Below are 10 crystals that contain aluminium with their volume per atom and density, all computed with PBE using VASP 6.6.1.

```
crystal             volume per atom (Å³)  density (g/cm³)
TaAlAgRu (I-4m2)                  16.024           10.800
Al2GaNi2Pt (Cmmm)                 13.216            9.133
AlInAg2O4 (P-1)                   13.248            6.604
AlIn4AsN4 (Imm2)                  16.917            6.058
Al2Mo (I4/mmm)                    15.441            5.374
LiAlTe2 (R-3m)                    24.700            4.859
Al3InSb3N (R3m)                   25.176            4.741
Al2In3Sb3P2 (Imm2)                29.678            4.620
Sc5Al2N7 (C2/m)                   10.735            4.163
AlAsO4 (P3_221)                   14.580            3.149
```

No pattern connecting volume per atom and density emerges from this table. Relation used here: density = 1.6605 × mean atomic mass / volume per atom, with mass in u, volume in Å³ and density in g/cm³.